## Table of density and volume per atom for crystals of space group P3m1 that contain nitrogen

For 12 crystals of space group P3m1 that contain nitrogen, the density and volume per atom were calculated with SevenNet-0 using SevenNet 0.13.0, and the results are given below. No calculation is needed for the mean atomic mass, which follows from the formula.

| crystal | density (g/cm³) | mean atomic mass (u) | volume per atom (Å³) |
|---|---|---|---|
| AlB3P2N2 | 3.1 | 18.7 | 9.94 |
| Sc3BN4 | 3.3 | 25.2 | 12.73 |
| AlBAsN | 4.2 | 31.7 | 12.61 |
| MgGeN2 | 4.2 | 31.2 | 12.38 |
| AlGa5N6 | 5.5 | 38.3 | 11.55 |
| In3As2N | 5.7 | 84.7 | 24.58 |
| ScZr3HfAlN2 | 6.5 | 69.0 | 17.68 |
| ZnIn6GeN8 | 6.5 | 58.7 | 15.03 |
| MgHgNF | 6.7 | 64.5 | 15.89 |
| Zr3HfAlInN2 | 7.6 | 77.7 | 17.02 |
| HfTiCrN3 | 8.6 | 53.4 | 10.29 |
| ZrRuMo4N6 | 8.7 | 55.0 | 10.55 |

The largest volume per atom in the table belongs to In3As2N, at 24.58 Å³, and the smallest to AlB3P2N2, at 9.94 Å³. A larger volume per atom is, as a rule, accompanied by a higher mean atomic mass. Sc3BN4 departs from this pattern relative to HfTiCrN3. Its volume per atom is larger, 12.73 Å³ against 10.29 Å³, while its mean atomic mass is lower, 25.2 u against 53.4 u. Another case runs against the trend: AlBAsN has a larger volume per atom than ZrRuMo4N6 (12.61 Å³ and 10.55 Å³), but the mean atomic mass of AlBAsN is lower, with 31.7 u against 55.0 u.